### Crystals that contain selenium compared by minimum direct gaps

The rows hold 18 crystals that contain selenium. Their minimum direct gaps are calculated values, obtained with HSE06 in the unnamed plane-wave code. All crystal structures had been relaxed with PBEsol before these calculations. Mean atomic masses follow from the formulas. They are not results of the calculations.

| crystal | minimum direct gap (eV) | mean atomic mass (u) |
|---|---|---|
| Hg3Pb3Te4Se2 (P3m1) | 0.88 | 157.64 |
| ZnPb6Se7 (R-3m) | 0.53 | 132.96 |
| Cd5Te2Se2S (R3m) | 0.89 | 100.73 |
| Ga2HgSe2 (C2/m) | 1.92 | 99.60 |
| GaAgTeSe (I2_12_12_1) | 1.26 | 96.04 |
| Ga4Te3Se3 (Pm) | 0.67 | 89.86 |
| In4TeSeC2 (R3m) | 0.23 | 86.23 |
| ZnCdSe2 (P3m1) | 1.79 | 83.93 |
| Sc2Ag2TeSe3 (Fmm2) | 2.13 | 83.77 |
| ZrSe2 (P4_2/nmc) | 1.22 | 83.06 |
| Sc2GeTe2Se2 (Imm2) | 0.95 | 82.24 |
| Zn6Te3SeS2 (P31m) | 1.36 | 76.51 |
| Cu2Se (Pn-3m) | 2.98 | 68.69 |
| Cu4SeO (P-43m) | 2.56 | 58.19 |
| NaScSe2 (R-3m) | 3.05 | 56.47 |
| AlSe (I4/mmm) | 1.93 | 52.98 |
| MoSe3O12 (P4) | 1.15 | 32.80 |
| MgSeO4 (Cmcm) | 5.27 | 27.88 |

The largest minimum direct gap belongs to MgSeO4 (5.27 eV), and the smallest minimum direct gap to In4TeSeC2 (0.23 eV). Where the minimum direct gap is larger, the mean atomic mass is mostly lower. One exception is Sc2Ag2TeSe3. Its minimum direct gap is larger than that of MoSe3O12, 2.13 eV against 1.15 eV. Yet its mean atomic mass is higher, 83.77 u against 32.80 u. Here too the tendency fails. The minimum direct gap of Ga2HgSe2 (1.92 eV) is larger than that of Sc2GeTe2Se2 (0.95 eV), but the mean atomic mass of Ga2HgSe2 (99.60 u) is higher than that of Sc2GeTe2Se2 (82.24 u). Split the table. The 3 crystals that contain oxygen average 2.99 eV in minimum direct gap, the remaining ones 1.45 eV.